The table holds calculated ionisation energy, electron affinity and minimum direct gap of 16 films with (001) faces. Method: r2SCAN. Program: GPAW. These calculations start from structures relaxed with another method, PBE.

```
crystal           crystal structure                     film  ionisation energy (eV)  electron affinity (eV)  minimum direct gap (eV)
SiO2(001)                  P4_12_12                   12.4 Å                    8.44                     4.1                     4.34
NaBr(001)                 rock salt                    6.0 Å                    6.86                     1.7                     5.12
KF(001)                   rock salt                    8.1 Å                    6.36                     0.4                     5.94
MgS(001)                          –  10 Å, Mg at the surface                    5.86                     2.3                     4.00
AgBr(001)                 rock salt                   14.6 Å                    5.65                     4.3                     2.66
CsGaS2(001)                    C2/c                   16.6 Å                    5.48                     2.4                     3.10
Hg(001)                           –   8 Å, Hg at the surface                    5.43                     3.9                     1.94
Si(001)                     diamond          9.6 Å, H-capped                    5.27                     3.7                     1.55
BiS2(001)                      C2/m                   22.0 Å                    5.26                     3.8                     1.66
Mg3Si3Se2O7(001)                  –   7 Å, Se at the surface                    5.18                     3.7                     1.51
GeSn(001)                      Pmma          6.3 Å, H-capped                    5.12                     4.3                     0.83
MgCdS2(001)                       –  10 Å, Cd at the surface                    4.98                     4.2                     2.53
Ge(001)                     diamond         13.0 Å, H-capped                    4.80                     3.8                     0.98
CaMgS2(001)                       –  10 Å, Ca at the surface                    4.79                     1.7                     3.10
SnSe(001)                 rock salt                   12.0 Å                    4.28                     3.6                     0.71
ScN(001)                  rock salt                    6.8 Å                    3.67                     3.1                     0.57
```

KF(001) has the largest minimum direct gap in the table, 5.94 eV. The smallest minimum direct gap belongs to ScN(001), with 0.57 eV. Where the ionisation energy is higher, the minimum direct gap is mostly larger too. Si(001) does not follow this. Its ionisation energy is higher than that of CaMgS2(001), 5.27 eV against 4.79 eV. Yet its minimum direct gap is smaller: 1.55 eV against 3.10 eV.